**The density, minimum optical phonon frequency and bulk modulus of crystals that contain platinum**

Each of the 11 crystals that contain platinum in this table comes with its density, minimum optical phonon frequency and bulk modulus, as calculated with PBE in the unnamed plane-wave code.

| crystal | structure | density (g/cm³) | min. optical phonon at Γ (cm⁻¹) | bulk modulus (GPa) |
|---|---|---|---|---|
| Al6CuPt2 | I4/mmm | 6.649 | 85 | 115.85 |
| Al5Cu3Pt2 | P4/mmm | 8.478 | 55 | 140.74 |
| Ni3PtGe4 | Pm | 9.437 | 85 | 135.43 |
| Fe5Ni4Pt | Pmmm | 9.878 | 49 | 190.21 |
| TiPtSi | Pnma | 10.006 | 74 | 188.74 |
| Fe2Ni9Pt | P-3m1 | 10.025 | 97 | 199.53 |
| GaIn5Pt3 | I-4m2 | 10.328 | 46 | 92.24 |
| NiCu2Pt | C2/m | 12.459 | 106 | 183.86 |
| Mn6PtIr | P-6m2 | 12.596 | 48 | 280.55 |
| Pt2Si | I4/mmm | 14.648 | 128 | 205.16 |
| NiPtW2 | Pmmm | 17.678 | 84 | 274.39 |

NiPtW2 has the highest density in the table, at 17.678 g/cm³, and Al6CuPt2 the lowest, at 6.649 g/cm³. There is a clear tendency here for a higher bulk modulus to come with a higher density. Al5Cu3Pt2 and GaIn5Pt3 go against this trend. Al5Cu3Pt2 has the higher bulk modulus (140.74 GPa against 92.24 GPa), yet its density is lower, at 8.478 g/cm³ against 10.328 g/cm³. Likewise, Fe5Ni4Pt has a higher bulk modulus than NiCu2Pt (190.21 GPa and 183.86 GPa respectively), yet its density is lower: 9.878 g/cm³, compared with 12.459 g/cm³ for NiCu2Pt. Split the table in two. The 3 crystals that contain copper average 9.195 g/cm³ in density, the others 11.825 g/cm³. PBE usually gives volumes slightly larger than measured ones, and therefore densities that are slightly too low.